**Band gap, lattice parameter c, density and mean nearest-neighbour distance of crystals of space group I4_1/a that contain oxygen**

For 8 crystals of space group I4_1/a that contain oxygen, the band gap, lattice parameter c, density and mean nearest-neighbour distance given here were calculated with LDA, using GPAW. With LDA, calculated band gaps tend to fall below measured values.

```
crystal,band gap (eV),c (Å),density (g/cm³),mean nearest-neighbour distance (Å)
BaWO4,4.774,12.32,6.8,1.9184
CaWO4,4.176,11.03,6.5,1.8735
BaMoO4,4.166,12.42,5.2,1.9039
CaSeO4,3.623,11.36,4.3,1.7772
HfTiO4,3.233,10.23,7.9,1.8811
WPbO4,2.989,11.64,9.0,1.9000
BiAsO4,2.828,11.50,7.8,1.8265
MoPbO4,2.397,11.70,7.3,1.8851
```

The mean nearest-neighbour distance and the lattice parameter c tend to increase together: where the mean nearest-neighbour distance is larger, the lattice parameter c is mostly larger too. One departure from this pattern concerns HfTiO4 and CaSeO4. The mean nearest-neighbour distance of HfTiO4 is larger (1.8811 Å against 1.7772 Å), while its lattice parameter c is smaller (10.23 Å against 11.36 Å). Among the crystals listed, BaWO4 has the largest mean nearest-neighbour distance, at 1.9184 Å, and CaSeO4 the smallest, at 1.7772 Å.